Listed below are 8 crystals of space group R-3m that contain chlorine with their lattice parameter c and density, each worked out in CP2K 2026.2 with optB88-vdW.

| crystal | c (Å) | density (g/cm³) |
|---|---|---|
| CdCl2 | 17.314 | 4.019 |
| ZrCl | 26.482 | 4.672 |
| ZrNCl | 27.559 | 4.486 |
| Sr2PCl | 21.329 | 3.337 |
| Ba2PCl | 22.847 | 3.958 |
| Li4NCl | 19.718 | 1.705 |
| HfNCl | 27.592 | 7.458 |
| Ca2PCl | 20.219 | 2.394 |

Of all the crystals in the table, HfNCl has the highest density at 7.458 g/cm³, while Li4NCl has the lowest density at 1.705 g/cm³. The lattice parameter c and the density mostly go up together in this table: a larger lattice parameter c usually comes with a higher density. Not every crystal fits, though. Sr2PCl has a larger lattice parameter c than CdCl2 (21.329 Å against 17.314 Å), yet a lower density (3.337 g/cm³ against 4.019 g/cm³). ZrNCl and HfNCl have nearly the same lattice parameter c (27.559 Å and 27.592 Å), but their density differs clearly (4.486 g/cm³ against 7.458 g/cm³). Ca2PCl 2.394 g/cm³, Sr2PCl 3.337 g/cm³, Ba2PCl 3.958 g/cm³: along this series, where one element moves down its group, the density rises at every step.